# Calculated density of states near the Fermi level and maximum atomic spin moment of point defects in crystals that contain cobalt

The table below lists the density of states near the Fermi level and maximum atomic spin moment of 11 point defects in crystals that contain cobalt, all calculated with PBEsol in VASP.

```
crystal     crystal structure                                             defect  DOS within 0.4 eV of the Fermi level (states/eV per atom)  max. spin moment of an atom (μB)
Ti2NbAlCo8               Pmm2                         Pt-doped, cell of 24 atoms                                                      1.271                             0.003
CoNi3B2                  Fmm2                                           16.7% Cu                                                      0.705                             0.382
AlCoCu                   P3m1                Co-on-Al antisite, cell of 27 atoms                                                      0.861                             1.167
Co                        fcc                         Be-doped, cell of 27 atoms                                                      1.136                             1.577
CoCu2Ag                  Pmm2  Co-on-Cu antisite (site 1 of 2), cell of 32 atoms                                                      0.871                             1.660
Co9Cu5                   P3m1                                            3.7% Fe                                                      0.887                             2.482
YCo5                   P6/mmm                                           3.33% Fe                                                      1.410                             2.497
MnFe2Co                  P4mm                                             25% Ti                                                      0.837                             2.557
Fe5Co2Ni3                P2/m                                             10% Pt                                                      0.976                             2.617
Fe4CoNi2Pd               Amm2                Fe-on-Pd antisite, cell of 32 atoms                                                      1.078                             2.648
Fe9CoPt2                 P2/m                                           11.1% Mn                                                      0.842                             3.047
```

Knowing the density of states near the Fermi level of a crystal in this table does not allow a reliable guess at its maximum atomic spin moment. Of all the entries, CoNi3B2 with 16.7% Cu shows the lowest density of states near the Fermi level and YCo5 with 3.33% Fe the highest, with values of 0.705 states/eV per atom and 1.410 states/eV per atom respectively.